### The lattice parameter a, band gap and density of crystals of space group Pm-3m that contain hydrogen

For 6 crystals of space group Pm-3m that contain hydrogen, we calculated the lattice parameter a, band gap and density with r2SCAN in GPAW 26.7.0, and the results are listed in the table. The mean atomic mass in the table is not a calculated result. It follows directly from the chemical formula.

\begin{tabular}{lrrrr}
\hline
crystal & mean atomic mass (u) & a (Å) & band gap (eV) & density (g/cm³) \\
\hline
Cs3RbH4 & 61.03 & 6.30 & 2.2 & 3.24 \\
CsRb3H4 & 49.17 & 6.12 & 2.9 & 2.85 \\
K3NaH4 & 18.04 & 5.46 & 2.7 & 1.47 \\
KNa3H4 & 14.01 & 5.07 & 3.5 & 1.43 \\
Na3LiH4 & 9.99 & 4.64 & 4.1 & 1.33 \\
NaLi3H4 & 5.98 & 4.28 & 4.1 & 1.01 \\
\hline
\end{tabular}

There is no crystal that breaks the pattern: the order by lattice parameter a is the order by mean atomic mass. The largest lattice parameter a in the table belongs to Cs3RbH4, at 6.30 Å, and the smallest to NaLi3H4, at 4.28 Å.